# Results for crystals of three elements: formation energy, minimum direct gap and effective hole mass

This section reports calculated formation energy, minimum direct gap and effective hole mass for 11 crystals of three elements. All values were obtained with r2SCAN+D3(BJ) as implemented in VASP.

```
crystal,formation energy (eV/atom),minimum direct gap (eV),hole mass (mₑ)
H8SeC13 (P2/c),0.012,2.5,4.474
PtSnS4 (P3m1),-0.532,1.7,1.306
In2TeSe (Cm),-0.544,0.7,0.199
Ga4TeSe3 (Cm),-0.597,1.1,0.299
Ga3InSe4 (P2_1/m),-0.658,1.2,0.292
CaMg2Bi2 (P-3m1),-0.679,1.2,0.154
TiPtS4 (P2/m),-0.965,0.8,0.589
HfSn2S6 (C2/m),-0.979,1.5,0.756
W3MoS8 (P-6m2),-1.000,1.5,0.684
GaAlN2 (Cm),-1.226,3.6,0.634
Hf3Se5S (R3),-1.620,1.6,0.348
```

The largest effective hole mass in the table belongs to H8SeC13 (4.474 mₑ), the smallest to CaMg2Bi2 (0.154 mₑ). As a rule, the crystals whose effective hole mass is larger are also those whose minimum direct gap is larger. The tendency is not without exceptions. The tendency does not hold for TiPtS4 and Ga3InSe4: with 0.589 mₑ the effective hole mass of TiPtS4 is larger than the 0.292 mₑ of Ga3InSe4, while the minimum direct gap of TiPtS4, 0.8 eV, is smaller than that of Ga3InSe4, 1.2 eV. The comparison of PtSnS4 with GaAlN2 gives a further counterexample. Here PtSnS4 has the larger effective hole mass (1.306 mₑ versus 0.634 mₑ), and its minimum direct gap, at 1.7 eV, is nevertheless smaller than the value of 3.6 eV for GaAlN2.